Calculations with GPAW 26.7.0 at the PBE level supply the density, elastic constant C11 and transverse speed of sound of the 6 crystals that contain aluminium assembled in the table.

```
crystal     structure  density (g/cm³)  C11 (GPa)  transverse speed of sound (km/s)
ZrAl3      Cu3Au type             4.14        178                              3.99
AlBSbAs          P3m1             4.62        156                              3.39
Al2CoNi       Heusler             5.95        211                              3.60
Al2Cu    antifluorite             4.02        153                              3.66
YAlN2            P3m1             4.16        199                              3.19
VAlFe2        Heusler             6.73        403                              4.53
```

At one end of the range of densities stands VAlFe2 with 6.73 g/cm³, at the other Al2Cu with 4.02 g/cm³. Taken together, the entries show the elastic constant C11 growing with the density in most cases, so that a higher density mostly goes with a higher elastic constant C11. One pair that goes against it is AlBSbAs and ZrAl3. Although AlBSbAs has the higher density, 4.62 g/cm³ compared with 4.14 g/cm³, its elastic constant C11 of 156 GPa is lower than the 178 GPa of ZrAl3. As is usual for PBE, the calculated volumes are likely to be slightly larger than measured values, and the densities correspondingly slightly too low.